# Calculated mean nearest-neighbour distance and formation energy of crystals of space group Pmm2 that contain nitrogen

The data set covers 16 crystals of space group Pmm2 that contain nitrogen. For each of them the mean nearest-neighbour distance and formation energy were calculated in SevenNet with SevenNet-l3i5, and the results are listed in the table.

| crystal | mean nearest-neighbour distance (Å) | formation energy (eV/atom) |
|---|---|---|
| RuWCN | 2.1426 | 0.268 |
| In6As4PN | 2.4875 | -0.122 |
| NbWCN | 2.2043 | -0.461 |
| VWCN | 2.1345 | -0.551 |
| VMoN2 | 2.1072 | -0.744 |
| ScInN2 | 2.2871 | -0.808 |
| Zr2TeN | 2.5438 | -0.882 |
| NbVN2 | 2.1214 | -0.951 |
| Sc3AlIn2N6 | 2.2226 | -0.988 |
| TaVN2 | 2.1168 | -1.016 |
| Sc3Al2InN6 | 2.1376 | -1.232 |
| YSc3AlInN6 | 2.2309 | -1.293 |
| TiVN2 | 2.0816 | -1.324 |
| Zr2HfMoN4 | 2.2398 | -1.342 |
| Hf2TiCrN4 | 2.1388 | -1.401 |
| Zr2HfAlN4 | 2.1698 | -1.470 |

Of all entries, RuWCN has the highest formation energy, at 0.268 eV/atom, while Zr2HfAlN4 has the lowest formation energy, at -1.470 eV/atom. The formation energies do not follow the mean nearest-neighbour distances in any clear way across this set. Averaged over the 3 crystals that contain carbon, the formation energy is -0.248 eV/atom. For the remaining crystals the mean is -1.044 eV/atom. Not every crystal here is known to be makeable, since calculations of this kind do not settle that question, and some exist only on paper.